Calculated values of densities of states near the Fermi level for crystals that contain nickel

For 15 crystals that contain nickel, I calculated the densities of states near the Fermi level with vdW-DF-C09 as implemented in SIESTA. The results are collected in the following table. The structures used here are those obtained from an earlier relaxation with PBEsol. Unlike the other columns, the mean atomic mass was not calculated but obtained from the formula.

| crystal | structure | mean atomic mass (u) | DOS within 0.2 eV of the Fermi level (states/eV per atom) |
|---|---|---|---|
| HfNi2Sb | Heusler | 104.41 | 0.3 |
| NiAgRu6 | P-6m2 | 96.62 | 1.5 |
| Ni2Cu2Ir | I4/mmm | 87.34 | 1.4 |
| Ni3Ag4 | I4/mmm | 86.79 | 0.9 |
| Ni3Ru4 | I4/mmm | 82.91 | 1.3 |
| ZrNi2Sb | Heusler | 82.59 | 0.4 |
| ZrHfNi6 | P-6m2 | 77.73 | 0.2 |
| TiNi2Sb | Heusler | 71.75 | 0.5 |
| Ni2Cu2Ru | I4/mmm | 69.11 | 1.3 |
| CoNi6Pd | R-3m | 64.69 | 1.6 |
| Ni3Cu4 | I4/mmm | 61.47 | 0.9 |
| CoNi2Cu2 | I4/mmm | 60.68 | 1.3 |
| MnNi2Cu2 | I4/mmm | 59.88 | 1.2 |
| Co4Ni3 | I4/mmm | 58.83 | 1.1 |
| CoNiSi4 | R-3m | 38.33 | 0.2 |

Replacing one element by the elements below it in the same group lowers the density of states near the Fermi level at every step, as the series TiNi2Sb 0.5 states/eV per atom, ZrNi2Sb 0.4 states/eV per atom, HfNi2Sb 0.3 states/eV per atom shows. In this table I see no clear relation between the mean atomic mass and the density of states near the Fermi level. Separating the 3 crystals that contain antimony from the rest gives mean densities of states near the Fermi level of 0.4 states/eV per atom and 1.1 states/eV per atom, respectively. Although their mean atomic masses are almost equal, at 82.91 u for Ni3Ru4 and 82.59 u for ZrNi2Sb, the density of states near the Fermi level differs clearly: 1.3 states/eV per atom against 0.4 states/eV per atom.